The following table summarises calculated mean nearest-neighbour distance, density and Fermi velocity for 7 crystals of space group R-3m, obtained with PBE in VASP 6.6.1. Of the quantities in the table, the mean atomic mass is the one that follows from the formula rather than from a calculation.

```
crystal  mean nearest-neighbour distance (Å)  mean atomic mass (u)  density (g/cm³)  mean Fermi velocity (×10⁵ m/s)
AuPd3                                   2.80                   129            13.42                            2.60
TaAl                                    2.89                   104             9.95                            4.72
TaWSi2                                  2.53                   105            10.62                            4.54
FeMo                                    2.66                    76             9.23                            3.96
FeNi2Pt                                 2.52                    92            12.12                            3.23
Ni2PdPt                                 2.63                   105            12.92                            2.86
LiEuO2                                  1.93                    48             4.87                            0.83
```

Of the crystals listed, AuPd3 has the highest density (13.42 g/cm³), while the lowest density belongs to LiEuO2 (4.87 g/cm³). The mean atomic mass and the density broadly rise together. Where the mean atomic mass is higher, the density is usually higher too. Comparing TaAl with FeNi2Pt shows a departure from the tendency: TaAl has the higher mean atomic mass (104 u versus 92 u) but the lower density (9.95 g/cm³ versus 12.12 g/cm³). Why is TaAl less dense than FeNi2Pt, when its atoms are heavier? The explanation lies in the volumes: each atom of TaAl occupies 17.35 Å³, each atom of FeNi2Pt only 12.62 Å³, and since density is mean atomic mass over volume per atom, this difference decides the outcome.